**Crystals that contain sulfur: volume per atom and elastic constant C44**

Below are 14 crystals that contain sulfur. For each, volume per atom and elastic constant C44 were calculated with LDA, using SIESTA 5.4.2.

\begin{tabular}{lrrr}
\hline
crystal & structure & volume per atom (Å³) & C44 (GPa) \\
\hline
Pb3TeSeS & P3m1 & 28.6 & 53 \\
MgCu2SiS4 & I-42m & 18.0 & 40 \\
Al4Se3S & P3m1 & 23.4 & 9 \\
WS2 & P6\_3/mmc & 17.0 & 28 \\
Hf2SeS3 & P3m1 & 21.2 & 16 \\
BiSbS3 & R3m & 23.8 & 40 \\
ReTeS & R3m & 19.7 & 10 \\
Hg2TeS & P3m1 & 29.0 & 10 \\
HgS & wurtzite & 24.2 & 14 \\
MgCdS2 & I-42d & 22.9 & 27 \\
WSeS & R3m & 18.3 & 27 \\
InS & P6\_3/mmc & 25.2 & 13 \\
MgCdHgS3 & P3m1 & 23.7 & 14 \\
GeSnSe2S2 & P3m1 & 21.3 & 15 \\
\hline
\end{tabular}

Pb3TeSeS has the highest elastic constant C44 in the table, 53 GPa. The lowest elastic constant C44 belongs to Al4Se3S, with 9 GPa. No clear link between the volume per atom and the elastic constant C44 appears here. The volume per atom is almost equal for Al4Se3S (23.4 Å³) and BiSbS3 (23.8 Å³). The elastic constant C44 is not: 9 GPa for Al4Se3S, 40 GPa for BiSbS3. The calculations say nothing about whether each crystal can be made. Some of them exist only on paper.